### Computed outward shift of the neighbours and maximum shift of a host atom for point defects in crystals that contain platinum

The table below lists the outward shift of the neighbours and maximum shift of a host atom of 9 point defects in crystals that contain platinum, calculated at the PBEsol level with Quantum ESPRESSO 7.5.

| crystal | crystal structure | defect | mean outward shift of neighbours (Å) | max. shift of a host atom (Å) |
|---|---|---|---|---|
| CoPt3O6 | Cmmm | Pt vacancy (4-fold site), cell of 29 atoms | 0.007 | 0.313 |
| Nb2PtRu | P4/mmm | Ru-on-Nb antisite, cell of 32 atoms | -0.074 | 0.183 |
| BaPtSi3 | I4mm | Ba vacancy, cell of 24 atoms | -0.075 | 0.156 |
| CoPtO2 | R-3m | Pt-on-Co antisite, cell of 28 atoms | 0.102 | 0.104 |
| PdPt | R-3m | Pt vacancy, cell of 31 atoms | -0.057 | 0.066 |
| Pt | fcc | Pt vacancy, cell of 26 atoms | -0.059 | 0.059 |
| Ti4Pt4SiGe3 | Amm2 | Ti vacancy (site 1 of 3), cell of 23 atoms | -0.017 | 0.050 |
| Cu3Pt | Cu3Au type | Cu-on-Pt antisite, cell of 32 atoms | -0.033 | 0.033 |
| PtRhO4 | Cmmm | Rh-on-Pt antisite, cell of 24 atoms | -0.010 | 0.018 |

The largest maximum shift of a host atom in the table is found for the Pt vacancy in CoPt3O6, at 0.313 Å, and the smallest for the Rh-on-Pt antisite in PtRhO4, at 0.018 Å. The data do not reveal a clear dependence of the maximum shift of a host atom on the outward shift of the neighbours.